Calculations with LDA in CP2K 2026.2 give the electron affinity and ionisation energy of the 10 films with (100) faces listed here. The geometries come from an earlier relaxation with PBEsol.

| crystal | crystal structure | film | electron affinity (eV) | ionisation energy (eV) |
|---|---|---|---|---|
| GaIn3Te4(100) | I-42m | 4.1 Å | 4.643 | 5.03 |
| NaN3(100) | C2/m | 8.9 Å | 1.800 | 5.78 |
| Zn2GaPN4(100) | I-4 | 11.1 Å | 5.710 | 6.54 |
| KGaF4(100) | I-4m2 | 11.2 Å | 4.268 | 8.95 |
| SiGeO4(100) | Pmn2_1 | 4.2 Å | 7.236 | 7.52 |
| Al4GaP5(100) | Imm2 | 3.9 Å | 3.977 | 6.13 |
| Al2GaAs3(100) | I-4m2 | 8.0 Å | 4.238 | 5.29 |
| GaAlN2(100) | P-4m2 | 4.7 Å | 4.268 | 5.58 |
| YAl4N5(100) | C2/m | 13.0 Å | 5.422 | 5.50 |
| SiGeN2O(100) | P2_1 | 14.4 Å | 4.175 | 7.19 |

Of the crystals in the table, SiGeO4(100) has the largest electron affinity at 7.236 eV, and NaN3(100) has the smallest, at 1.800 eV. In this table, the electron affinity and the ionisation energy show no clear relation to each other. The electron affinity does not settle the ionisation energy, as Al2GaAs3(100) and SiGeN2O(100) show. Their electron affinity is close (4.238 eV against 4.175 eV), while their ionisation energy is 5.29 eV against 7.19 eV.